### Computed change in volume per atom and distance to the site's neighbours for point defects in crystals that contain aluminium

The table gives the change in volume per atom and distance to the site's neighbours of 8 point defects in crystals that contain aluminium, all of which I computed at the PBEsol level using the unnamed code.

```
crystal     crystal structure                      defect  change in volume (%)  mean distance to neighbours (Å)
Al4SnO8                  C2/m                    12.5% Pb                   7.7                            2.277
Al2Ga2SnO8               C2/m                     2.5% Cl                   2.8                            2.415
AlGa7As8                   Pm  Te-doped, cell of 32 atoms                   2.3                            2.689
TiAlRu2                P4/mmm                    12.5% Ag                   1.7                            2.698
AlPt3              Cu3Au type  Cd-doped, cell of 32 atoms                   1.1                            2.801
Mn6AlCuC2              P4/mmm  Ti-doped, cell of 40 atoms                   0.8                            2.019
BaTaAlPbO6              F-43m   N-doped, cell of 30 atoms                   0.4                            2.020
NbAl2Ni                 I-4m2  Ga-doped, cell of 36 atoms                  -0.1                            2.734
```

At the upper end of the distance to the site's neighbours values lies Cd-doped AlPt3 with 2.801 Å. At the lower end lies Ti-doped Mn6AlCuC2 with 2.019 Å. The change in volume per atom does not follow the distance to the site's neighbours in any clear way here. The mean distance to the site's neighbours is 2.237 Å for the 3 crystals that contain oxygen and 2.588 Å for those that do not.